The values in the following table, the minimum direct gap and mean nearest-neighbour distance of 18 crystals that contain sulfur, were obtained from MS2 calculations in VASP 6.6.1.

| crystal | structure | minimum direct gap (eV) | mean nearest-neighbour distance (Å) |
|---|---|---|---|
| CdZnS2 | P-4m2 | 1.8 | 2.40 |
| Mg5PbSe3S3 | Cm | 2.7 | 2.50 |
| Cd2SeS | P-4m2 | 1.1 | 2.58 |
| CdS | rock salt | 2.2 | 2.72 |
| BeS | zinc blende | 6.3 | 2.10 |
| SnS2 | I-42d | 2.4 | 2.41 |
| Cd5Te2Se2S | Imm2 | 0.8 | 2.67 |
| ZnS | R3m | 2.6 | 2.33 |
| Mg4HfTiS8 | P222_1 | 1.4 | 2.44 |
| Zn2SeS | P6_3mc | 1.9 | 2.36 |
| Mg2SeS | P-4m2 | 3.5 | 2.49 |
| CdS | zinc blende | 1.4 | 2.55 |
| CdHgS2 | P-4m2 | 0.5 | 2.55 |
| Cs2Y2S3O | Pm | 2.4 | 2.72 |
| Rb2Y2S3O | Pm | 2.7 | 2.68 |
| PbS | P6_3/mmc | 1.5 | 2.88 |
| CuAgS | Cmcm | 0.4 | 2.31 |
| LiNbS3 | R3c | 1.1 | 2.36 |

Knowing the mean nearest-neighbour distance of one of these crystals tells us little about its minimum direct gap.